# Table of elastic constant C44, transverse speed of sound and bulk modulus for crystals that contain lanthanum

The following table holds calculated values of the elastic constant C44, transverse speed of sound and bulk modulus for 9 crystals that contain lanthanum. The calculations were done with r2SCAN in the unnamed plane-wave code.

| crystal | C44 (GPa) | transverse speed of sound (km/s) | bulk modulus (GPa) |
|---|---|---|---|
| La2Sb (I4/mmm) | 28.5 | 2.2 | 54 |
| La3YN (Pm-3m) | 34.5 | 2.2 | 53 |
| LaGa3Rh (I4mm) | 35.5 | 2.1 | 92 |
| La3ScGe3 (P-6m2) | 40.5 | 2.3 | 59 |
| LaAlGe (I4_1md) | 59.1 | 3.0 | 76 |
| LaNbSiGeO8 (I-4m2) | 64.7 | 3.7 | 190 |
| LaN (rock salt) | 74.3 | 3.2 | 131 |
| KLaSn2O6 (P4/mmm) | 86.2 | 3.9 | 168 |
| LaYAl2O6 (P4/mmm) | 164.2 | 4.9 | 216 |

The transverse speed of sound and the elastic constant C44 broadly rise together: the crystals with a higher transverse speed of sound mostly have a higher elastic constant C44. This does not hold for La2Sb and LaGa3Rh. The transverse speed of sound of La2Sb is higher (2.2 km/s against 2.1 km/s), but its elastic constant C44 is lower, at 28.5 GPa against 35.5 GPa. Averaged over the 3 crystals that contain oxygen, the elastic constant C44 comes to 105.0 GPa. The other crystals give a mean of 45.4 GPa. Of all crystals listed, LaYAl2O6 has the highest elastic constant C44, at 164.2 GPa, and La2Sb the lowest, at 28.5 GPa.